Calculated net spin moment per atom and degree of spin polarisation near the Fermi level for crystals of two elements

The table lists net spin moment per atom and degree of spin polarisation near the Fermi level for 12 crystals of two elements. I calculated every value with AM05, running VASP. Before these calculations, I relaxed the structures with PBE.

| crystal | net moment per atom (μB) | degree of spin polarisation (%) |
|---|---|---|
| CoPd (R-3m) | 1.1 | 75.32 |
| NiPd (R-3m) | 0.5 | 78.14 |
| ZrMn2 (cubic Laves) | 0.5 | 41.24 |
| Fe4C (Pm-3m) | 1.6 | 75.21 |
| Fe3N (P6_322) | 1.5 | 48.82 |
| CoPd (C2/m) | 1.1 | 78.37 |
| Fe4C (P-43m) | 1.7 | 62.64 |
| Fe5W3 (Im-3m) | 1.1 | 35.21 |
| FePd (R-3m) | 1.6 | 69.41 |
| Co3N (P6_322) | 0.7 | 52.84 |
| Fe4N (P-43m) | 1.7 | 42.77 |
| NiPd (C2/m) | 0.5 | 79.13 |

As far as this table goes, knowing the degree of spin polarisation near the Fermi level tells you little about the net spin moment per atom. Taking the 5 crystals that contain palladium, the mean degree of spin polarisation near the Fermi level is 76.07 %, against 51.25 % for the rest. Take CoPd (C2/m) and NiPd (C2/m). Their degree of spin polarisation near the Fermi level is almost equal (78.37 % against 79.13 %), while their net spin moment per atom differs clearly (1.1 μB against 0.5 μB). The highest degree of spin polarisation near the Fermi level belongs to NiPd (C2/m) (79.13 %), while Fe5W3 has the lowest (35.21 %).